### Results for crystals that contain hafnium, formation energy, mean nearest-neighbour distance and density

For 8 crystals that contain hafnium I computed the formation energy, mean nearest-neighbour distance and density with PBE in VASP 6.6.1, and the results are collected in the table below. The mean atomic mass in the table is not a calculated result but follows directly from the formula.

```
crystal     structure  formation energy (eV/atom)  mean nearest-neighbour distance (Å)  density (g/cm³)  mean atomic mass (u)
Zr2HfPb3O9       Cmmm                       -2.49                               2.2098            8.547                  75.1
Hf2AlW2C3       P-3m1                       -0.37                               2.2802           12.238                  98.5
NaLaZrHfO6        I-4                       -3.23                               2.1793            6.426                  52.8
HfSi4GeC6        P3m1                       -0.06                               1.9252            5.172                  36.3
HfTiSiGe           Pm                       -0.70                               2.5849            8.134                  81.8
HfTi3N4        P4/mmm                       -1.72                               2.1025            7.663                  47.3
Zr3HfMo2N6      P-3m1                       -1.01                               2.2497            8.683                  60.7
HfMoP           P-62m                       -0.97                               2.5748           10.741                 101.8
```

On the whole, a larger mean nearest-neighbour distance goes along with a higher mean atomic mass in this set. This does not hold for HfTiSiGe and Hf2AlW2C3: the mean nearest-neighbour distance of HfTiSiGe is larger (2.5849 Å compared with 2.2802 Å), but its mean atomic mass is lower, 81.8 u against 98.5 u. Of all the entries, HfTiSiGe shows the largest mean nearest-neighbour distance (2.5849 Å) and HfSi4GeC6 the smallest (1.9252 Å).